## Computed volume per atom, band gap, formation energy and density for crystals that contain phosphorus

Listed here are volume per atom, band gap, formation energy and density for 9 crystals that contain phosphorus. The values were obtained from calculations with r2SCAN in GPAW 26.7.0.

```
crystal  structure  volume per atom (Å³)  band gap (eV)  formation energy (eV/atom)  density (g/cm³)
SrSbP       P4/nmm                  29.0           0.00                      −0.829            4.587
GaTlAsP       Pmm2                  25.1           0.00                      −0.164            6.296
Al2SbP      P4/mmm                  20.0           0.00                      −0.009            4.293
Al4AsP3      Pm-3m                  16.7           0.00                      −0.339            3.435
In3As2P         C2                  27.4           0.40                      −0.392            5.304
CaP2C         R-3m                  27.1           0.96                      −0.132            1.748
MgBe2P2      P-3m1                  14.3           1.09                      −0.583            2.417
Al3As2P       P3m1                  22.1           1.75                      −0.668            3.274
ScAlP2        P3m1                  23.3           1.98                      −0.904            2.387
```

Crystals with a larger band gap mostly have a lower density. Not all crystals follow this pattern. For In3As2P, the band gap is 0.40 eV and thus larger than the 0.00 eV of Al4AsP3, while the density of In3As2P (5.304 g/cm³) is higher than that of Al4AsP3 (3.435 g/cm³).